**Distance to the site's neighbours, density of states near the Fermi level and change in volume per atom for a set of point defects in crystals that contain titanium**

For 12 point defects in crystals that contain titanium, we calculated the distance to the site's neighbours, density of states near the Fermi level and change in volume per atom with LDA in VASP, and the results are collected in the table below.

```
crystal     crystal structure                                             defect  mean distance to neighbours (Å)  DOS within 0.4 eV of the Fermi level (states/eV per atom)  change in volume (%)
MgTiB4                 P6/mmm                                              25% C                           1.6773                                                       0.25                 -4.43
TiSi2                    Cmcm                          W-doped, cell of 30 atoms                           2.6446                                                       0.33                 -0.21
TiTaNbC3                 I4mm                         Mo-doped, cell of 30 atoms                           2.1892                                                       0.33                 -0.56
TiNbCN                   P3m1                          W-doped, cell of 36 atoms                           2.1260                                                       0.35                  0.15
ZrTiSi2                P2_1/m                                             25% Ta                           2.6490                                                       0.38                 -2.14
TiSi                     Pnma                                           6.25% Mg                           2.6486                                                       0.43                  1.09
Ti2AlC               P6_3/mmc                                           12.5% Zn                           2.9274                                                       0.44                 -0.13
Ti2PtIrSi4                 Pm  12.5% Hf, +1.5% biaxial strain in the (100) plane                           2.8289                                                       0.47                  0.80
Ti3Mo3C2N4               P3m1                                              25% O                           2.1468                                                       0.47                 -0.30
LaTi3Si4                   Pm                                           12.5% Sb                           2.8165                                                       0.60                  3.35
TiCr2             cubic Laves                         Hf-doped, cell of 24 atoms                           2.8448                                                       0.68                  1.36
YTi2Ga4                I4/mmm                                           6.25% Si                           2.7214                                                       0.75                 -0.46
```

There is a clear tendency for the distance to the site's neighbours to be larger in crystals whose density of states near the Fermi level is higher. For YTi2Ga4 with 6.25% Si and Ti2AlC with 12.5% Zn, the trend does not hold: the density of states near the Fermi level is 0.75 states/eV per atom for YTi2Ga4 with 6.25% Si and 0.44 states/eV per atom for Ti2AlC with 12.5% Zn, whereas the distance to the site's neighbours is 2.7214 Å and 2.9274 Å, respectively, so the distance to the site's neighbours of YTi2Ga4 with 6.25% Si is smaller. At 0.75 states/eV per atom, the density of states near the Fermi level of YTi2Ga4 with 6.25% Si is the highest in the table. That of MgTiB4 with 25% C, 0.25 states/eV per atom, is the lowest.